Formation energy, minimum direct gap and volume per atom of crystals of space group Pa-3

The table below lists the formation energy, minimum direct gap and volume per atom of 16 crystals of space group Pa-3, calculated with PBEsol in VASP 6.6.1.

| crystal | formation energy (eV/atom) | minimum direct gap (eV) | volume per atom (Å³) |
|---|---|---|---|
| GeN2 | 0.02 | 2.9 | 8.564 |
| CdTe2 | −0.18 | 0.5 | 30.093 |
| MgH2 | −0.19 | 3.3 | 9.074 |
| CdSe2 | −0.32 | 0.7 | 24.093 |
| ZnSe2 | −0.34 | 0.8 | 20.276 |
| CdS2 | −0.37 | 1.4 | 20.728 |
| RuSe2 | −0.49 | 0.5 | 17.282 |
| PdP2 | −0.49 | 0.8 | 15.394 |
| PtAs2 | −0.55 | 1.0 | 17.849 |
| CdO2 | −0.60 | 1.3 | 12.509 |
| RuS2 | −0.71 | 0.8 | 14.474 |
| FeS2 | −0.71 | 0.4 | 12.605 |
| SiN2 | −0.78 | 5.7 | 7.307 |
| PtP2 | −0.78 | 1.6 | 15.385 |
| TiO2 | −2.95 | 1.7 | 9.498 |
| MgF2 | −3.52 | 6.8 | 10.047 |

The minimum direct gap is largest for MgF2 and smallest for FeS2, at 6.8 eV and 0.4 eV respectively. The minimum direct gap and the volume per atom tend to run in opposite directions: where the minimum direct gap is larger, the volume per atom is usually smaller. An exception: CdS2 has a larger minimum direct gap than FeS2 (1.4 eV and 0.4 eV), but the volume per atom of CdS2, 20.728 Å³, is larger than that of FeS2, 12.605 Å³.